# Maximum zone-centre phonon frequency without LO shift, lattice parameter a and lattice parameter b across a set of crystals of space group P2/m

Calculated with rigid-ion Morse in LAMMPS, the maximum zone-centre phonon frequency without LO shift, lattice parameter a and lattice parameter b of 8 crystals of space group P2/m are collected in the table below.

<table>
<tr><th>crystal</th><th>max. phonon at Γ, no LO shift (cm⁻¹)</th><th>a (Å)</th><th>b (Å)</th></tr>
<tr><td>SiGeSn2O8</td><td>928</td><td>4.5328</td><td>3.0263</td></tr>
<tr><td>Li2CoGeO4</td><td>803</td><td>5.0724</td><td>2.9211</td></tr>
<tr><td>Zr3GeO8</td><td>944</td><td>4.7307</td><td>3.1791</td></tr>
<tr><td>ZrGe3O8</td><td>969</td><td>4.5179</td><td>2.9861</td></tr>
<tr><td>SiGe2SnO8</td><td>957</td><td>4.4387</td><td>2.9444</td></tr>
<tr><td>ZrTi3O8</td><td>906</td><td>4.6330</td><td>3.0799</td></tr>
<tr><td>Mg4SiSnO8</td><td>851</td><td>5.0162</td><td>2.9932</td></tr>
<tr><td>ZrSi2GeO8</td><td>993</td><td>4.4186</td><td>2.9573</td></tr>
</table>

Taken over the whole table, a lower maximum zone-centre phonon frequency without LO shift is mostly found together with a larger lattice parameter a. With a lattice parameter a of 4.7307 Å, Zr3GeO8 exceeds SiGeSn2O8 (4.5328 Å) in this respect, yet the maximum zone-centre phonon frequency without LO shift of Zr3GeO8, 944 cm⁻¹, is higher than that of SiGeSn2O8, 928 cm⁻¹. Averaged over the 4 crystals that contain zirconium, the maximum zone-centre phonon frequency without LO shift comes to 953 cm⁻¹. For the others the mean is 885 cm⁻¹. The maximum zone-centre phonon frequency without LO shift ranges from 803 cm⁻¹ for Li2CoGeO4 to 993 cm⁻¹ for ZrSi2GeO8.